What follows is a table of 7 crystals of space group Pnma. The density of states near the Fermi level, mean nearest-neighbour distance and lattice parameter b in it were calculated at the AM05 level with SIESTA.

\begin{tabular}{lrrr}
\hline
crystal & DOS within 0.2 eV of the Fermi level (states/eV per atom) & mean nearest-neighbour distance (Å) & b (Å) \\
\hline
PdGe & 0.3 & 2.502 & 3.474 \\
AlPd & 0.3 & 2.572 & 4.398 \\
PdSi & 0.3 & 2.437 & 3.405 \\
NiSi & 0.2 & 2.273 & 3.322 \\
PtSi & 0.2 & 2.434 & 3.587 \\
TiSi & 0.3 & 2.467 & 3.622 \\
PdSn & 0.2 & 2.679 & 3.998 \\
\hline
\end{tabular}

The largest mean nearest-neighbour distance in the table belongs to PdSn (2.679 Å). The smallest belongs to NiSi (2.273 Å). On the whole, lattice parameter b and mean nearest-neighbour distance rise together here. Where the lattice parameter b is larger, the mean nearest-neighbour distance is usually larger as well. AlPd and PdSn go against the trend. The lattice parameter b is larger for AlPd (4.398 Å versus 3.998 Å), but the mean nearest-neighbour distance of AlPd (2.572 Å) is smaller than that of PdSn (2.679 Å). In PdSi 2.437 Å, PdGe 2.502 Å, PdSn 2.679 Å, one element is replaced by heavier members of the same group, and each step gives a larger value of the mean nearest-neighbour distance.